## Crystals that contain zinc: minimum direct gaps

The table lists minimum direct gaps for 6 crystals that contain zinc, calculated with LAK in VASP. All crystal structures come from a prior relaxation with PBEsol. Mean atomic mass is fixed by the formula and is not a calculated quantity.

<table>
<tr><th>crystal</th><th>structure</th><th>minimum direct gap (eV)</th><th>mean atomic mass (u)</th></tr>
<tr><td>Zn2HgSe2S</td><td>I-4m2</td><td>1.25</td><td>87</td></tr>
<tr><td>ZnCd3S4</td><td>P-43m</td><td>2.21</td><td>66</td></tr>
<tr><td>MgZn3O4</td><td>Pmm2</td><td>1.93</td><td>36</td></tr>
<tr><td>Zn3CdHg2Se6</td><td>Cm</td><td>0.97</td><td>99</td></tr>
<tr><td>ZnCdW2O8</td><td>P2</td><td>3.64</td><td>56</td></tr>
<tr><td>Mg3ZnO4</td><td>R-3m</td><td>4.37</td><td>25</td></tr>
</table>

Minimum direct gap ranges from 0.97 eV for Zn3CdHg2Se6 to 4.37 eV for Mg3ZnO4. Mean atomic mass and minimum direct gap tend to move in opposite directions: where mean atomic mass is higher, minimum direct gap is mostly smaller. The tendency does not hold for ZnCd3S4 and MgZn3O4. Although the mean atomic mass of ZnCd3S4 (66 u) is higher than that of MgZn3O4 (36 u), its minimum direct gap (2.21 eV) is larger than that of MgZn3O4 (1.93 eV). The 3 crystals that contain oxygen have a mean minimum direct gap of 3.31 eV, the others one of 1.48 eV.